Calculations with r2SCAN+D4 in the unnamed plane-wave code have given us the band gap and Young's modulus of 9 crystals that contain oxygen, which are set out in the table below. No calculation stands behind the mean atomic mass, which we obtained from the formula of each crystal.

| crystal | structure | band gap (eV) | mean atomic mass (u) | Young's modulus (GPa) |
|---|---|---|---|---|
| LuGaO3 | R-3 | 4.5 | 58.5 | 192 |
| Al2GaInO6 | R3 | 4.1 | 33.5 | 286 |
| Zn2AlGa2InO8 | C2/m | 3.0 | 38.6 | 224 |
| CsS2O6 | R-3m | 1.2 | 32.6 | 233 |
| MgZn3Cd2O6 | P31m | 1.1 | 45.1 | 87 |
| GaInCu2O4 | P-6m2 | 0.8 | 47.0 | 128 |
| InCuO2 | P6_3/mmc | 0.7 | 52.6 | 108 |
| ZnCdO2 | P3m1 | 0.4 | 52.4 | 67 |
| CsSe2O6 | Fd-3m | 0.0 | 43.0 | 233 |

- There is a general tendency for the Young's modulus to be lower where the mean atomic mass is higher, even if not every crystal follows it.
- Against this trend, LuGaO3 combines a higher mean atomic mass than MgZn3Cd2O6 (58.5 u versus 45.1 u) with a Young's modulus that is higher (192 GPa versus 87 GPa).
- If we group together the 3 crystals that contain zinc, their mean Young's modulus comes to 126 GPa, while the other crystals average 197 GPa.